## Computed values of longitudinal speed of sound, volume per atom and density for crystals that contain platinum

The table lists the longitudinal speed of sound, volume per atom and density of 12 crystals that contain platinum, as calculated with MACE-MPA-0 in MACE. The column of mean atomic mass requires no calculation, as it is determined by the formula.

| crystal | mean atomic mass (u) | longitudinal speed of sound (km/s) | volume per atom (Å³) | density (g/cm³) |
|---|---|---|---|---|
| Ni3PtSi8 (R-3m) | 49.7 | 5.9 | 14.23 | 5.795 |
| FeNi6Pt (Fm-3m) | 75.4 | 5.7 | 11.77 | 10.633 |
| TiPtRu2Si4 (Pm) | 69.7 | 5.7 | 14.48 | 7.990 |
| MnFe7Ni5Pt (P4mm) | 66.7 | 5.6 | 11.79 | 9.397 |
| CoNi2PtB2 (Fmm2) | 65.5 | 5.5 | 9.73 | 11.180 |
| Fe4Pt (I4/mmm) | 83.7 | 5.1 | 12.81 | 10.853 |
| Co2CuPt (Cm) | 94.1 | 4.9 | 12.60 | 12.403 |
| Ni2PdPtSi2Ge2 (Pm) | 77.5 | 4.9 | 14.35 | 8.973 |
| CoNiPt2 (Pmmm) | 126.9 | 4.8 | 13.51 | 15.599 |
| PdPt3Te3Se5 (R3) | 122.4 | 3.5 | 21.81 | 9.324 |
| MnPtBi (P4_2/mmc) | 153.0 | 3.2 | 22.12 | 11.486 |
| AuPtSn6Bi2 (C2) | 152.2 | 2.6 | 26.58 | 9.511 |

In most cases, the crystals with a higher mean atomic mass are those with a lower longitudinal speed of sound. One exception concerns FeNi6Pt and CoNi2PtB2. The mean atomic mass is higher for FeNi6Pt (75.4 u) than for CoNi2PtB2 (65.5 u), while the longitudinal speed of sound of FeNi6Pt, at 5.7 km/s, is higher than that of CoNi2PtB2, at 5.5 km/s.